## Calculated band gaps of crystals that contain indium

For 8 crystals that contain indium, the table gives the band gaps as we calculate them with HSEsol, using the unnamed plane-wave code. These calculations start from structures that we relax beforehand with PBEsol. Unlike the other columns, the mean atomic mass follows directly from the formula.

| crystal | structure | band gap (eV) | mean atomic mass (u) |
|---|---|---|---|
| BaMn2In2 | I4/mmm | 0.00 | 95.37 |
| InAu2 | I4/mcm | 0.00 | 169.59 |
| InSb | Pa-3 | 0.00 | 118.29 |
| InN | wurtzite | 0.65 | 64.41 |
| Al2GaInBP5 | R3m | 0.88 | 40.42 |
| GaIn2N3 | P3m1 | 1.01 | 56.90 |
| InCuO2 | R-3m | 1.64 | 52.59 |
| Li2YInO4 | I-4m2 | 4.00 | 35.20 |

Crystals with a larger band gap mostly have a lower mean atomic mass. GaIn2N3 and Al2GaInBP5 go against this tendency. The band gap of GaIn2N3 is larger (1.01 eV against 0.88 eV), yet its mean atomic mass is higher (56.90 u against 40.42 u).